## Table of distance to the site's neighbours and substitution energy for selenium-doped crystals that contain phosphorus

The table lists distance to the site's neighbours and substitution energy for 11 selenium-doped crystals that contain phosphorus. All values were calculated with r2SCAN in VASP.

```
crystal,crystal structure,defect,mean distance to neighbours (Å),substitution energy (eV)
ZrOsP,P-62m,"Se-doped, cell of 27 atoms",2.636,1.89
Au2P3,C2/m,"Se-doped, cell of 30 atoms",2.392,1.34
LaRu2P2,I4/mmm,"Se-doped, cell of 25 atoms",2.456,1.12
AlB3Sb2P2,Cmm2,"Se-doped, cell of 32 atoms",2.470,0.93
Al4As3P,R3m,"Se-doped, cell of 32 atoms",2.551,0.76
Al3SbAsP,P3m1,"Se-doped, cell of 24 atoms",2.602,0.61
K4Na4AsPCl2,Pm,"Se-doped, cell of 24 atoms",3.245,0.58
GaIn3As2P2,R3m,"Se-doped, cell of 32 atoms",2.660,0.30
CaZn2P2,P-3m1,"Se-doped, cell of 30 atoms",2.667,0.26
Nb4As3P,C2,"Se-doped, cell of 32 atoms",2.605,-0.03
In2PTe,R-3m,"Se-doped, cell of 28 atoms",2.929,-0.89
```

Distance to the site's neighbours ranges from 2.392 Å for Se-doped Au2P3 to 3.245 Å for Se-doped K4Na4AsPCl2. A higher substitution energy mostly goes with a smaller distance to the site's neighbours in this table. An example that breaks the trend is Se-doped ZrOsP, whose substitution energy of 1.89 eV is higher than the 0.93 eV of Se-doped AlB3Sb2P2, but whose distance to the site's neighbours of 2.636 Å is larger than the 2.470 Å of Se-doped AlB3Sb2P2.